Each row of the table belongs to one of 14 crystals of space group P-4m2 and shows its band gap, elastic constant C12 and linear thermal expansion coefficient at 300 K, as VASP 6.6.1 calculates them with PBEsol.

```json
[
  {"crystal": "MgCd3Te4", "band gap (eV)": 1.016, "C12 (GPa)": 24.2, "linear thermal expansion at 300 K (×10⁻⁶/K)": 4.98},
  {"crystal": "ZnCd3Te4", "band gap (eV)": 0.718, "C12 (GPa)": 24.5, "linear thermal expansion at 300 K (×10⁻⁶/K)": 5.99},
  {"crystal": "HgCdTe2", "band gap (eV)": 0.000, "C12 (GPa)": 24.6, "linear thermal expansion at 300 K (×10⁻⁶/K)": 5.42},
  {"crystal": "ZnCd2HgTe4", "band gap (eV)": 0.294, "C12 (GPa)": 24.8, "linear thermal expansion at 300 K (×10⁻⁶/K)": 6.08},
  {"crystal": "GaIn3As4", "band gap (eV)": 0.000, "C12 (GPa)": 28.0, "linear thermal expansion at 300 K (×10⁻⁶/K)": 5.56},
  {"crystal": "Ga4AsP3", "band gap (eV)": 1.297, "C12 (GPa)": 28.8, "linear thermal expansion at 300 K (×10⁻⁶/K)": 5.27},
  {"crystal": "AlGa2InP4", "band gap (eV)": 1.335, "C12 (GPa)": 31.8, "linear thermal expansion at 300 K (×10⁻⁶/K)": 4.45},
  {"crystal": "AlIn3P4", "band gap (eV)": 1.071, "C12 (GPa)": 32.9, "linear thermal expansion at 300 K (×10⁻⁶/K)": 4.10},
  {"crystal": "Al3InP4", "band gap (eV)": 1.432, "C12 (GPa)": 36.8, "linear thermal expansion at 300 K (×10⁻⁶/K)": 3.31},
  {"crystal": "InBAs2", "band gap (eV)": 0.000, "C12 (GPa)": 38.3, "linear thermal expansion at 300 K (×10⁻⁶/K)": 5.51},
  {"crystal": "ZnCd3S4", "band gap (eV)": 1.157, "C12 (GPa)": 38.7, "linear thermal expansion at 300 K (×10⁻⁶/K)": 4.75},
  {"crystal": "GaIn3N4", "band gap (eV)": 0.000, "C12 (GPa)": 64.0, "linear thermal expansion at 300 K (×10⁻⁶/K)": 4.04},
  {"crystal": "Y3GaN4", "band gap (eV)": 1.055, "C12 (GPa)": 78.7, "linear thermal expansion at 300 K (×10⁻⁶/K)": 3.43},
  {"crystal": "TaSiC2", "band gap (eV)": 0.000, "C12 (GPa)": 95.0, "linear thermal expansion at 300 K (×10⁻⁶/K)": 1.98}
]
```

The elastic constant C12 ranges from 24.2 GPa for MgCd3Te4 to 95.0 GPa for TaSiC2. In most cases, a crystal with a higher elastic constant C12 shows a smaller linear thermal expansion coefficient at 300 K. GaIn3As4 runs against this tendency: its elastic constant C12 is higher than that of MgCd3Te4 (28.0 GPa against 24.2 GPa), yet its linear thermal expansion coefficient at 300 K is larger (5.56 ×10⁻⁶/K against 4.98 ×10⁻⁶/K). Compare InBAs2 with AlGa2InP4 as well. Here the higher elastic constant C12 belongs to InBAs2 (38.3 GPa, while AlGa2InP4 has 31.8 GPa), and still InBAs2 shows a larger linear thermal expansion coefficient at 300 K, namely 5.51 ×10⁻⁶/K against 4.45 ×10⁻⁶/K. On average, the elastic constant C12 is 24.5 GPa for the 4 crystals that contain tellurium and 47.3 GPa for the rest.